# The lattice parameter a, density and band gap of crystals with the cubic perovskite structure

This table gives calculated values of the lattice parameter a, density and band gap for 10 crystals with the cubic perovskite structure. The calculations were carried out with AM05 in VASP 6.6.1. The mean atomic mass is derived from the composition given by the formula, not from any calculation.

```json
[
  {"crystal": "SrTiO3", "a (Å)": 3.9043, "density (g/cm³)": 5.1, "band gap (eV)": 1.78, "mean atomic mass (u)": 36.70},
  {"crystal": "SrZrO3", "a (Å)": 4.1386, "density (g/cm³)": 5.3, "band gap (eV)": 3.29, "mean atomic mass (u)": 45.37},
  {"crystal": "SrNbO3", "a (Å)": 4.0210, "density (g/cm³)": 5.8, "band gap (eV)": 0.00, "mean atomic mass (u)": 45.70},
  {"crystal": "AlBiO3", "a (Å)": 3.7496, "density (g/cm³)": 8.9, "band gap (eV)": 1.53, "mean atomic mass (u)": 56.79},
  {"crystal": "PbTiO3", "a (Å)": 3.9178, "density (g/cm³)": 8.4, "band gap (eV)": 1.55, "mean atomic mass (u)": 60.61},
  {"crystal": "SrHfO3", "a (Å)": 4.0993, "density (g/cm³)": 7.6, "band gap (eV)": 3.70, "mean atomic mass (u)": 62.82},
  {"crystal": "TaAgO3", "a (Å)": 3.9558, "density (g/cm³)": 9.0, "band gap (eV)": 1.69, "mean atomic mass (u)": 67.36},
  {"crystal": "SrPbO3", "a (Å)": 4.2655, "density (g/cm³)": 7.3, "band gap (eV)": 0.00, "mean atomic mass (u)": 68.56},
  {"crystal": "CsSnI3", "a (Å)": 6.2258, "density (g/cm³)": 4.4, "band gap (eV)": 0.32, "mean atomic mass (u)": 126.46},
  {"crystal": "CsPbI3", "a (Å)": 6.3296, "density (g/cm³)": 4.7, "band gap (eV)": 1.35, "mean atomic mass (u)": 144.16}
]
```

As a rule, though not without exceptions, the crystals whose mean atomic mass is higher are also those whose lattice parameter a is larger. The comparison of PbTiO3 with SrZrO3 runs against this pattern. Although PbTiO3 has a higher mean atomic mass (60.61 u versus 45.37 u), its lattice parameter a of 3.9178 Å is smaller than that of SrZrO3 (4.1386 Å). The lattice parameter a ranges from 3.7496 Å for AlBiO3 to 6.3296 Å for CsPbI3.

With AM05, calculated band gaps generally fall below the measured values.